## Results for crystals that contain oxygen: Debye temperature and maximum zone-centre phonon frequency without LO shift

Calculated values of Debye temperature and maximum zone-centre phonon frequency without LO shift follow for 17 crystals that contain oxygen. Method: MACE-MPA-0. Program: MACE.

| crystal | elastic Debye temperature (K) | max. phonon at Γ, no LO shift (cm⁻¹) |
|---|---|---|
| Al3InO6 (R-3) | 704 | 735.2 |
| SrHfAl2O6 (P4/mmm) | 608 | 826.8 |
| Sc2TaNbO8 (Immm) | 568 | 762.6 |
| Ba3HfTi2O9 (P-3m1) | 530 | 744.7 |
| HfNbO4 (P4/mmm) | 497 | 625.3 |
| Ba3HfTi2O9 (Cmm2) | 480 | 745.1 |
| Ba3ZrSn2O9 (P-3m1) | 476 | 710.6 |
| Sn2Sb2O7 (Fd-3m) | 465 | 693.2 |
| Ta2ZnCdO7 (Imma) | 465 | 927.9 |
| BaSrHfRuO6 (F-43m) | 461 | 755.0 |
| Ga2In2GeO8 (C2/m) | 446 | 731.3 |
| CuScO2 (P6_3/mmc) | 431 | 720.5 |
| CaTaO3 (cubic perovskite) | 410 | 607.5 |
| LaNbAlPbO6 (F-43m) | 405 | 732.8 |
| ScInCu2O4 (P2/m) | 359 | 620.0 |
| Zn2CuO3 (P3m1) | 334 | 461.4 |
| Zr2HfTaO8 (C222) | 289 | 608.7 |

On the whole, the Debye temperature is higher where the maximum zone-centre phonon frequency without LO shift is higher. Ta2ZnCdO7 and Al3InO6 are an exception. The maximum zone-centre phonon frequency without LO shift of Ta2ZnCdO7, 927.9 cm⁻¹, exceeds that of Al3InO6, 735.2 cm⁻¹, yet the Debye temperature of Ta2ZnCdO7 is lower: 465 K against 704 K. Likewise for BaSrHfRuO6 and HfNbO4. The maximum zone-centre phonon frequency without LO shift of BaSrHfRuO6 is higher (755.0 cm⁻¹ against 625.3 cm⁻¹), but its Debye temperature is lower (461 K against 497 K). Al3InO6 has the highest Debye temperature in the table, at 704 K, and Zr2HfTaO8 the lowest, at 289 K. The 3 crystals that contain aluminium have a mean Debye temperature of 572 K. The others average 444 K. Al3InO6 (735.2 cm⁻¹) and Ga2In2GeO8 (731.3 cm⁻¹) are close in maximum zone-centre phonon frequency without LO shift, yet their Debye temperature values, 704 K and 446 K, differ clearly.